### Numerical results for crystals of space group F-43m: Young's modulus and volume per atom

Calculations with PBEsol in GPAW gave the Young's modulus and volume per atom of 8 crystals of space group F-43m, which the table reports. Unlike the other columns, the mean atomic mass comes directly from the formula.

| crystal | mean atomic mass (u) | Young's modulus (GPa) | volume per atom (Å³) |
|---|---|---|---|
| LiBeCuIr | 67.9 | 183.61 | 10.66 |
| CaY4CdSe8 | 81.4 | 35.43 | 28.85 |
| Li2ZnGe | 38.0 | 102.05 | 14.15 |
| TaRuWMo | 140.5 | 320.42 | 15.44 |
| LiInAgPd | 84.0 | 60.20 | 16.15 |
| LuInCuAu | 137.6 | 84.50 | 18.39 |
| TiAlIrRu | 92.0 | 356.01 | 13.78 |
| Li4ZnCdCl8 | 34.9 | 34.20 | 20.20 |

TiAlIrRu shows the highest Young's modulus in the table, 356.01 GPa. The lowest Young's modulus, 34.20 GPa, belongs to Li4ZnCdCl8. Ordering the crystals by volume per atom shows that the Young's modulus is generally lower where the volume per atom is larger. The tendency does not hold for CaY4CdSe8 compared with Li4ZnCdCl8. Although the volume per atom of CaY4CdSe8 is larger, at 28.85 Å³ against 20.20 Å³, its Young's modulus of 35.43 GPa is higher than the 34.20 GPa of Li4ZnCdCl8.

Some of these crystals exist only on paper. Calculations like these do not show which of them can be made.